Set out below are the defect formation energy and density of states near the Fermi level of 17 point defects in crystals that contain barium. Every value was calculated with GPAW 26.7.0, using PBEsol.

<table>
<tr><th>crystal</th><th>crystal structure</th><th>defect</th><th>defect formation energy (eV)</th><th>DOS within 0.4 eV of the Fermi level (states/eV per atom)</th></tr>
<tr><td>BaZn2As2</td><td>I4/mmm</td><td>Zn-on-As antisite, cell of 25 atoms</td><td>2.16</td><td>0.24</td></tr>
<tr><td>BaAl9Fe2</td><td>P6/mmm</td><td>Al vacancy (10-fold site), cell of 23 atoms</td><td>2.15</td><td>0.54</td></tr>
<tr><td>Ba3Mo2O7</td><td>I4/mmm</td><td>C interstitial, cell of 25 atoms</td><td>7.49</td><td>0.46</td></tr>
<tr><td>BaNi2P4</td><td>I4/mmm</td><td>Ba vacancy, cell of 27 atoms</td><td>3.96</td><td>0.43</td></tr>
<tr><td>Ba2N</td><td>R-3m</td><td>Ba vacancy, cell of 35 atoms</td><td>1.04</td><td>0.48</td></tr>
<tr><td>BaAlAgH6</td><td>F-43m</td><td>Al interstitial, cell of 37 atoms</td><td>1.25</td><td>0.07</td></tr>
<tr><td>BaMg2Zn2Si3</td><td>P-4m2</td><td>Si-on-Mg antisite, cell of 32 atoms</td><td>0.64</td><td>0.22</td></tr>
<tr><td>BaAl4</td><td>I4/mmm</td><td>Al interstitial, cell of 26 atoms</td><td>2.98</td><td>0.36</td></tr>
<tr><td>Ba2ZrNbO6</td><td>P4/mmm</td><td>O vacancy (next to 1 Nb and 1 Zr), cell of 29 atoms</td><td>6.45</td><td>0.27</td></tr>
<tr><td>Ba2BiSb2</td><td>Immm</td><td>Ba vacancy, cell of 24 atoms</td><td>3.30</td><td>0.46</td></tr>
<tr><td>Ba5Ge3</td><td>P4/ncc</td><td>Ge interstitial, cell of 33 atoms</td><td>1.52</td><td>0.65</td></tr>
<tr><td>Ba2IrO4</td><td>I4/mmm</td><td>Ir vacancy, cell of 34 atoms</td><td>0.53</td><td>0.56</td></tr>
<tr><td>BaCd2Sb2</td><td>P-3m1</td><td>Cd interstitial, cell of 31 atoms</td><td>0.97</td><td>0.13</td></tr>
<tr><td>Ba2TiNbO6</td><td>P4/mmm</td><td>H interstitial, cell of 31 atoms</td><td>1.36</td><td>0.23</td></tr>
<tr><td>Ba3Sr</td><td>P6_3/mmc</td><td>Ba vacancy, cell of 23 atoms</td><td>1.15</td><td>1.70</td></tr>
<tr><td>Ba2CuHgO4</td><td>P4/mmm</td><td>Hg interstitial, cell of 33 atoms</td><td>1.18</td><td>0.11</td></tr>
<tr><td>Ba3Al2Si2</td><td>Immm</td><td>Al-on-Si antisite, cell of 35 atoms</td><td>0.96</td><td>0.58</td></tr>
</table>

The density of states near the Fermi level is highest for the Ba vacancy in Ba3Sr, with 1.70 states/eV per atom, and lowest for the Al interstitial in BaAlAgH6, with 0.07 states/eV per atom. As far as these crystals are concerned, the density of states near the Fermi level and the defect formation energy seem to vary independently.

Each defect is treated as neutral, with its energy referred to the pure elements as the source or sink of atoms.